Listed below are 7 films that contain lead together with their surface energy, minimum direct gap, electron affinity and ionisation energy, each obtained from a PBE calculation in Quantum ESPRESSO 7.5.

| crystal | crystal structure | film | surface energy (J/m²) | minimum direct gap (eV) | electron affinity (eV) | ionisation energy (eV) |
|---|---|---|---|---|---|---|
| HfAl2PbO6(11-20) | P-3m1 | 3.5 Å | 0.28 | 2.7 | 2.589 | 5.259 |
| PbTe(110) | rock salt | 9.3 Å | 0.23 | 1.0 | 3.842 | 4.798 |
| Pb5Se2S3(100) | Imm2 | 8.6 Å | 0.24 | 1.4 | 3.325 | 4.660 |
| Pb3SeS2(100) | C2/m | 19.3 Å | 0.32 | 0.5 | 4.016 | 4.494 |
| SiPb(11-20) | wurtzite | 4.4 Å | 0.48 | 0.5 | 4.297 | 4.755 |
| Pb2O3(010) | P2_1/c | 11.5 Å | 0.52 | 1.0 | 4.146 | 5.044 |
| Pb5Te2Se3(100) | C2/m | 12.9 Å | 0.33 | 0.7 | 4.028 | 4.683 |

The surface energy ranges from 0.23 J/m² for PbTe(110) up to 0.52 J/m² for Pb2O3(010). As a rule, though not without exceptions, the crystals with a larger electron affinity are also those with a higher surface energy. PbTe(110) and HfAl2PbO6(11-20) illustrate an exception: the electron affinity of PbTe(110) (3.842 eV) is larger than that of HfAl2PbO6(11-20) (2.589 eV), but the surface energy of PbTe(110) (0.23 J/m²) is lower than that of HfAl2PbO6(11-20) (0.28 J/m²).